# Electron affinity and maximum atomic spin moment for a set of single layers that contain bromine

For 8 single layers that contain bromine, the electron affinity and maximum atomic spin moment were calculated with HSE06, using VASP, and the results are collected in the following table. Before the values were computed, the structures were relaxed with PBE.

| crystal | electron affinity (eV) | max. spin moment of an atom (μB) |
|---|---|---|
| NiBr2 | 4.01 | 1.595 |
| VBiBr6 | 5.12 | 1.925 |
| Cu2ReBr6 | 4.81 | 2.626 |
| CrBr3 | 4.59 | 3.121 |
| MnBr2 | 3.09 | 4.574 |
| GdYBr6 | 3.07 | 6.864 |
| GdLuBr6 | 2.97 | 6.864 |
| LaGdBr6 | 3.05 | 6.864 |

Crystals with a larger maximum atomic spin moment are generally found to have a smaller electron affinity, although the trend is not followed in every case. An exception to this is found in Cu2ReBr6 and NiBr2. The maximum atomic spin moment of Cu2ReBr6 is larger (2.626 μB against 1.595 μB), yet its electron affinity is larger, at 4.81 eV compared with 4.01 eV.

For the 3 crystals that contain gadolinium, the electron affinity averages 3.03 eV. The remaining crystals average 4.32 eV. The electron affinity ranges from 2.97 eV for GdLuBr6 to 5.12 eV for VBiBr6.